The values of volume per atom, longitudinal speed of sound and bulk modulus below were calculated, not measured. They cover 7 crystals of space group Cm and were obtained with SevenNet-l3i5 in SevenNet.

```
crystal     volume per atom (Å³)  longitudinal speed of sound (km/s)  bulk modulus (GPa)
ZrHfN2                      12.0                                6.35                 252
In7SbAs2P4                  28.6                                4.14                  50
W3Ge2SnO15                  12.3                                5.93                 150
SiGe3Sn2                    26.5                                4.16                  58
Ni2Pt3Ir5                   14.3                                4.29                 236
ScAlGa2N4                    9.9                                7.71                 207
Cd4TeSeS2                   29.5                                3.56                  46
```

For the longitudinal speed of sound, Cd4TeSeS2 marks the low end of the table and ScAlGa2N4 the high end. The longitudinal speed of sound and the volume per atom put the crystals in opposite orders. There is no exception.